## Elastic constant C12 and Poisson's ratio of crystals that contain copper

Using UPET 0.3.1 with PET-OMAD-S, the elastic constant C12 and Poisson's ratio were calculated for 10 crystals that contain copper, and the results are collected in the table below.

```json
[
  {"crystal": "Cu2HgI4", "structure": "I-42m", "C12 (GPa)": 18, "Poisson's ratio": 0.3015},
  {"crystal": "ScCu2", "structure": "I4/mmm", "C12 (GPa)": 102, "Poisson's ratio": 0.3108},
  {"crystal": "CuPd", "structure": "CsCl type", "C12 (GPa)": 159, "Poisson's ratio": 0.3705},
  {"crystal": "Li6GaCu", "structure": "P-6m2", "C12 (GPa)": 25, "Poisson's ratio": 0.3303},
  {"crystal": "Cu3Sn", "structure": "Cu3Au type", "C12 (GPa)": 92, "Poisson's ratio": 0.3613},
  {"crystal": "SrZn3Cu2", "structure": "P6/mmm", "C12 (GPa)": 45, "Poisson's ratio": 0.2977},
  {"crystal": "CuSiP2", "structure": "I-42d", "C12 (GPa)": 106, "Poisson's ratio": 0.4219},
  {"crystal": "Al3Cu", "structure": "P-3m1", "C12 (GPa)": 66, "Poisson's ratio": 0.3536},
  {"crystal": "Ti2CuAg", "structure": "P4/mmm", "C12 (GPa)": 106, "Poisson's ratio": 0.3640},
  {"crystal": "Cu2Au", "structure": "cubic Laves", "C12 (GPa)": 140, "Poisson's ratio": 0.3776}
]
```

As a rough trend, the Poisson's ratio is higher for crystals whose elastic constant C12 is higher. ScCu2 and Al3Cu go against this tendency. ScCu2 has the higher elastic constant C12 of the two (102 GPa against 66 GPa), but its Poisson's ratio (0.3108) is lower than that of Al3Cu (0.3536). Among these crystals, the Poisson's ratio is highest for CuSiP2 (0.4219) and lowest for SrZn3Cu2 (0.2977).